A table of band gaps for crystals of space group P3m1

For this exercise we take 18 crystals of space group P3m1 and tabulate their band gaps, values that were calculated with HSE06 using PySCF. The calculations were done on structures relaxed beforehand with a separate method, PBEsol. Unlike the other columns, the mean atomic mass needs no calculation of this kind, since it follows from the formula.

\begin{tabular}{lrr}
\hline
crystal & mean atomic mass (u) & band gap (eV) \\
\hline
Al2InBi3 & 132.62 & 0.0 \\
In3P2N & 70.07 & 0.0 \\
Cd2AsBr & 94.91 & 0.0 \\
Ga4Sb2AsP & 78.54 & 0.0 \\
AlGaInSb3 & 96.13 & 0.4 \\
SiGe7 & 67.06 & 0.6 \\
Ge3TeSeS & 76.09 & 0.6 \\
AlGaSbAs & 73.35 & 0.8 \\
CdHgS2 & 94.28 & 0.9 \\
AlGa2Sb3 & 88.62 & 0.9 \\
YScAlN3 & 33.81 & 1.3 \\
ZnCdHgS3 & 79.09 & 1.3 \\
SiC & 20.05 & 1.5 \\
TiSiC2 & 24.99 & 1.9 \\
InBN2 & 38.41 & 1.9 \\
Al3AsP2 & 36.30 & 2.1 \\
LaScO3 & 46.37 & 5.1 \\
AlBN2 & 16.45 & 5.5 \\
\hline
\end{tabular}

There is a general tendency for the band gap to be smaller in crystals whose mean atomic mass is higher, even if not every pair follows it. A case that runs against it is CdHgS2, whose mean atomic mass of 94.28 u exceeds the 70.07 u of In3P2N, while its band gap of 0.9 eV is larger than the value for In3P2N, 0.0 eV.